The table lists 13 point defects in crystals that contain oxygen. For each one it gives the distance to the site's neighbours and change in volume per atom. All values were calculated with PET-OMat-S in UPET 0.3.1.

| crystal | crystal structure | defect | mean distance to neighbours (Å) | change in volume (%) |
|---|---|---|---|---|
| Ba2SnO4 | I4/mmm | Ge-doped, cell of 35 atoms | 1.9840 | -2.029 |
| LiNbO3 | R-3 | Ni-doped, cell of 40 atoms | 2.1308 | -1.643 |
| TiO2 | rutile | 6.25% Br | 2.5498 | 12.945 |
| Ba3MoO6 | C2/m | Pb-doped, cell of 40 atoms | 2.5408 | -1.260 |
| SiGeO4 | Cmmm | Ga-doped, +1% biaxial strain in the (001) plane, cell of 24 atoms | 1.9559 | 2.300 |
| LaYO3 | P-3m1 | 16.7% N | 2.2911 | 1.556 |
| LiAgO | P-42m | Zn-doped, cell of 24 atoms | 1.8280 | -2.103 |
| BaO2 | I4/mmm | 10% Cl | 2.4865 | 13.319 |
| ZrTiSi2O8 | Pm | 12.5% N | 1.6921 | 8.171 |
| YTaO4 | C2/c | 12.5% Mo | 1.9012 | -0.110 |
| SiO2 | P3_221 | 16.7% Au | 1.9775 | 2.932 |
| Ti2O | CdI2 type | 5.56% V | 2.1521 | -0.017 |
| BiFeO3 | R3c | K-doped, cell of 40 atoms | 2.7197 | -1.522 |

Distance to the site's neighbours and change in volume per atom seem unrelated in this set of crystals. Neither follows the other in a clear way. Zn-doped LiAgO has the smallest change in volume per atom of all entries. BaO2 with 10% Cl has the largest change in volume per atom.